**Lattice parameter a, density and density of states near the Fermi level of crystals of space group P2/m that contain tellurium**

We calculated lattice parameter a, density and density of states near the Fermi level for 17 crystals of space group P2/m that contain tellurium with PBE+D3(BJ), using GPAW. The table gives the results.

```
crystal,a (Å),density (g/cm³),DOS within 0.2 eV of the Fermi level (states/eV per atom)
Al4Te3Se3,6.63,5.037,0.18
In4Te3S3,7.02,5.975,0.20
HfTiTe2Se2,6.29,7.210,0.29
ZrPtTe2Se2,6.08,7.906,0.32
PtSnTe4,5.36,8.518,0.37
HfPtTe4,6.05,9.127,0.38
ZrTiTe4,6.43,6.771,0.38
NbAlTe4,6.29,6.581,0.42
NiPdTe4,5.06,8.240,0.49
HfTaTe2S2,6.19,8.043,0.49
NbGaTe4,6.21,7.003,0.54
ZrWTe2Se2,6.14,8.134,0.56
VPtTe4,5.62,8.524,0.58
NiSbTe4,5.24,7.435,0.59
TaPtTe4,5.80,9.500,0.60
VAlTe4,6.11,6.431,0.61
NbPtTe4,5.74,8.661,0.64
```

A larger lattice parameter a generally goes with a lower density in this set. Against this tendency, HfPtTe4 has a larger lattice parameter a than NiSbTe4 (6.05 Å against 5.24 Å) and still a higher density (9.127 g/cm³ against 7.435 g/cm³). Replacing one element by the next in its group raises the lattice parameter a each time: VPtTe4 5.62 Å, NbPtTe4 5.74 Å, TaPtTe4 5.80 Å.